### Crystals of space group P4/mmm: mean nearest-neighbour distance, Poisson's ratio, elastic constant C12 and Debye temperature

The table below lists the mean nearest-neighbour distance, Poisson's ratio, elastic constant C12 and Debye temperature of 12 crystals of space group P4/mmm, all calculated with SevenNet-l3i5 in SevenNet 0.13.0.

```
crystal     mean nearest-neighbour distance (Å)  Poisson's ratio  C12 (GPa)  elastic Debye temperature (K)
TiCo2RuSi8                               2.3725           0.3907      92.01                            370
YCd4BiO4                                 2.3651           0.3779      65.84                            200
V2FeRu                                   2.5370           0.4100     207.88                            361
LiLaRu2O6                                2.1164           0.4127     100.26                            333
LaYAl2O6                                 2.0363           0.2571     143.15                            665
LaGa2BiO6                                2.1111           0.2995     138.79                            470
Ga2Ir                                    2.5901           0.4106      65.11                            207
RbLaZr2O6                                2.2589           0.2788      73.19                            507
NaTi2BiO6                                2.0958           0.3158     114.18                            523
Co2NiSn                                  2.6267           0.3321     156.13                            361
Ti2AlRu                                  2.6863           0.4223     147.86                            280
La3Al2RuO9                               2.0730           0.3417     159.36                            461
```

The mean nearest-neighbour distances range from 2.0363 Å for LaYAl2O6 to 2.6863 Å for Ti2AlRu. The mean nearest-neighbour distances and Debye temperatures broadly run against each other: where the mean nearest-neighbour distance is larger, the Debye temperature is mostly lower. Co2NiSn and YCd4BiO4 run counter to this tendency. Co2NiSn has the larger mean nearest-neighbour distance of the two, 2.6267 Å against 2.3651 Å, but a higher Debye temperature, 361 K against 200 K. With mean nearest-neighbour distances of 2.1164 Å and 2.0958 Å, LiLaRu2O6 and NaTi2BiO6 are nearly alike in this respect, but their Debye temperatures, 333 K and 523 K, are clearly apart.